## Films with (11-20) faces, calculated net spin moment per atom and band gap

For 12 films with (11-20) faces, the net spin moment per atom and band gap were calculated with HSE06 in VASP. The values are given below. Relaxation of the structures had been done with PBEsol in advance.

| crystal | crystal structure | film | net moment per atom (μB) | band gap (eV) |
|---|---|---|---|---|
| Cs2TiPCl(11-20) | P-6m2 | 6.4 Å | 0.13 | 1.350 |
| YTiC(11-20) | – | 7 Å, Ti at the surface | 0.32 | 0.000 |
| CsTmS2(11-20) | R-3m | 4.0 Å | 0.50 | 3.501 |
| CrAgTe2(11-20) | P-3m1 | 4.2 Å | 0.75 | 0.000 |
| VSe(11-20) | – | 7 Å, Se at the surface | 1.25 | 0.000 |
| MnHgTeSe(11-20) | P3m1 | 6.6 Å | 1.25 | 1.550 |
| MnCdTe2(11-20) | P3m1 | 9.0 Å | 1.25 | 2.144 |
| KGdS2(11-20) | R-3m | 8.1 Å | 1.75 | 3.210 |
| SrEuAsI(11-20) | R3m | 4.5 Å | 1.75 | 1.657 |
| Cr2SbTe(11-20) | P-6m2 | 6.0 Å | 1.77 | 0.000 |
| CrTe(11-20) | NiAs type | 8.1 Å | 2.00 | 0.000 |
| MnTe(11-20) | wurtzite | 4.4 Å | 2.50 | 2.472 |

The net spin moment per atom of MnTe(11-20), 2.50 μB, is the largest net spin moment per atom in the table. At the other end stands Cs2TiPCl(11-20) with 0.13 μB. Sorting by the net spin moment per atom gives no clear ordering of the band gap.

The 6 crystals that contain tellurium have a mean net spin moment per atom of 1.59 μB, the others one of 0.95 μB. For SrEuAsI(11-20) and Cr2SbTe(11-20), the net spin moments per atom nearly coincide at 1.75 μB and 1.77 μB, whereas the band gap is 1.657 eV for SrEuAsI(11-20) and 0.000 eV for Cr2SbTe(11-20).